### The maximum gap near the Fermi level and distance to the site's neighbours of indium-doped crystals

The maximum gap near the Fermi level and distance to the site's neighbours of 10 indium-doped crystals were computed with LDA. GPAW was used for all runs, and the table shows the results.

```
crystal    crystal structure                      defect  max. gap near the Fermi level (eV)  mean distance to neighbours (Å)
BaCdAsF               P4/nmm  In-doped, cell of 32 atoms                                 0.5                             2.95
ZnCd3S4                P-43m  In-doped, cell of 32 atoms                                 1.0                             2.50
Si3Ge3N8                  R3  In-doped, cell of 28 atoms                                 2.9                             2.04
CaF2                fluorite  In-doped, cell of 24 atoms                                 4.2                             2.36
ZnCdSeS                 P3m1  In-doped, cell of 36 atoms                                 0.9                             2.56
TiGeC2                P6_3mc  In-doped, cell of 32 atoms                                 0.7                             2.16
Al2CdS4               spinel  In-doped, cell of 28 atoms                                 1.8                             2.47
MgZnGe2O6                 R3  In-doped, cell of 40 atoms                                 2.8                             2.10
GaAlSb2                P-4m2  In-doped, cell of 32 atoms                                 0.4                             2.76
GaAlP2                  P3m1  In-doped, cell of 36 atoms                                 1.3                             2.49
```

- As a tendency, the distance to the site's neighbours is smaller in crystals whose maximum gap near the Fermi level is larger.
- In-doped GaAlP2 and In-doped TiGeC2 break the tendency. With 1.3 eV, In-doped GaAlP2 has a larger maximum gap near the Fermi level than In-doped TiGeC2, which has 0.7 eV. Yet the distance to the site's neighbours of In-doped GaAlP2, 2.49 Å, is larger than that of In-doped TiGeC2, 2.16 Å.
- In-doped CaF2 and In-doped MgZnGe2O6 form one more exception. The maximum gap near the Fermi level is larger for In-doped CaF2 (4.2 eV) than for In-doped MgZnGe2O6 (2.8 eV). The distance to the site's neighbours, however, is larger for In-doped CaF2. It is 2.36 Å, compared with 2.10 Å for In-doped MgZnGe2O6.